## Table of band gap and volume per atom for crystals that contain oxygen

Below are 11 crystals that contain oxygen with their band gap and volume per atom. The values come from PBE calculations in the unnamed code.

| crystal | structure | band gap (eV) | volume per atom (Å³) |
|---|---|---|---|
| BaNaHfBiO6 | F-43m | 1.276 | 14.69 |
| ZrHfCd2O6 | P4/mmm | 0.000 | 14.01 |
| Ba2RuSnO6 | Fm-3m | 0.000 | 13.95 |
| GdErV2O8 | I-4m2 | 0.000 | 13.78 |
| MoTeO6 | I4/m | 0.633 | 13.43 |
| TiNbO4 | I-4m2 | 0.000 | 12.56 |
| SrTi2PbO6 | Pmn2_1 | 1.957 | 12.33 |
| YTiO3 | Pnma | 0.000 | 11.68 |
| NaLiCu2O4 | P-1 | 0.417 | 11.06 |
| LiO | P4_2/mmc | 0.000 | 10.70 |
| VMnO4 | Pmn2_1 | 0.000 | 10.63 |

The volume per atom does not follow the band gap in any evident way in these data. BaNaHfBiO6 has the largest volume per atom in the table (14.69 Å³) and VMnO4 the smallest (10.63 Å³).